### Results for crystals that contain barium: net spin moments per atom

Using Quantum ESPRESSO 7.5 with PBEsol, we computed the net spin moments per atom of 13 crystals that contain barium. The table gives the values. All calculations started from structures that had been relaxed with PBE. Unlike the other columns, the mean atomic mass followed directly from the formula.

| crystal | structure | net moment per atom (μB) | mean atomic mass (u) |
|---|---|---|---|
| BaCoCO2 | P4/mmm | 0.161 | 48.1 |
| BaSrMnSnO6 | P3m1 | 0.300 | 49.5 |
| Ba2ZrRuO6 | Fm-3m | 0.200 | 56.3 |
| Ba2FeNiO6 | P4/mmm | 0.527 | 48.5 |
| Ba3Ti2TaO9 | P4/mmm | 0.019 | 55.5 |
| BaSrReSnO6 | P3m1 | 0.100 | 62.6 |
| BaHfMn2O6 | R3 | 0.200 | 52.2 |
| BaCaV2O6 | P-6m2 | 0.050 | 37.5 |
| BaSrVSnO6 | P3m1 | 0.100 | 49.1 |
| Ba2CoNiO5 | P4/mmm | 0.496 | 52.5 |
| Ba2NbFeO6 | Amm2 | 0.432 | 51.9 |
| BaTi3O6 | P4/mmm | 0.174 | 37.7 |
| Ba2FeMoO6 | Fm-3m | 0.400 | 52.2 |

The net spin moment per atom was largest for Ba2FeNiO6 (0.527 μB) and smallest for Ba3Ti2TaO9 (0.019 μB). In this table, the mean atomic mass and the net spin moment per atom showed no clear relation to each other. The 3 crystals that contain iron had a mean net spin moment per atom of 0.453 μB, the others one of 0.180 μB. The calculations did not establish that every crystal here can be made. Several are so far only on paper.